On the density and band gap of crystals of two elements

In the table that follows, 8 crystals of two elements are listed together with their density and band gap. These values were not measured but calculated, with r2SCAN+D3(BJ)-ATM+SOC in the unnamed plane-wave code. The mean atomic mass was derived from the formula of each crystal rather than from the calculations.

| crystal | structure | density (g/cm³) | band gap (eV) | mean atomic mass (u) |
|---|---|---|---|---|
| ZnS | zinc blende | 4.18 | 2.736 | 48.7 |
| ZnTe | zinc blende | 5.68 | 1.586 | 96.5 |
| MoS2 | P6_3/mmc | 4.88 | 1.049 | 53.4 |
| GaSb | zinc blende | 5.59 | 0.296 | 95.7 |
| InTe | rock salt | 6.76 | 0.000 | 121.2 |
| V2Pd | P4/nmm | 8.43 | 0.000 | 69.4 |
| AgAu5 | R32 | 17.58 | 0.000 | 182.1 |
| AgAu3 | Cmmm | 16.94 | 0.000 | 174.7 |

The band gap and the density largely ran against each other: a larger band gap usually came with a lower density. An exception was found in ZnTe and MoS2. Although the band gap was larger for ZnTe (1.586 eV) than for MoS2 (1.049 eV), the density of ZnTe was higher: 5.68 g/cm³ against 4.88 g/cm³.